For this report I calculated the static permittivity, volume per atom and formation energy of 8 crystals of four elements, using r2SCAN+D3(BJ)-ATM in the unnamed code, and the results are gathered in the table below.

| crystal | structure | static relative permittivity | volume per atom (Å³) | formation energy (eV/atom) |
|---|---|---|---|---|
| Sr2NbGaO6 | Fm-3m | 33.1 | 12.218 | -3.0163 |
| Sr2HfSiO6 | Fm-3m | 20.6 | 11.520 | -3.4366 |
| Sr2ScNbO6 | Fm-3m | 106.2 | 13.171 | -3.4457 |
| MgCdSi2P4 | I-4 | 10.9 | 20.804 | -0.4074 |
| Zn4SiSnO8 | F-43m | 14.0 | 10.558 | -1.8904 |
| Sr2HfGeO6 | Fm-3m | 25.2 | 12.245 | -3.1299 |
| Sr2HfSnO6 | Fm-3m | 55.7 | 13.580 | -3.0994 |
| Zn2SiGeP4 | I-4 | 11.6 | 19.183 | -0.3432 |

In most cases a higher static permittivity goes with a lower formation energy. One exception concerns Sr2NbGaO6 and Sr2HfSiO6. The static permittivity is higher for Sr2NbGaO6 (33.1) than for Sr2HfSiO6 (20.6), while the formation energy of Sr2NbGaO6, at -3.0163 eV/atom, is higher than that of Sr2HfSiO6, at -3.4366 eV/atom. Taking the 4 crystals that contain silicon on their own gives a mean static permittivity of 14.3, while the rest of the table averages 55.1.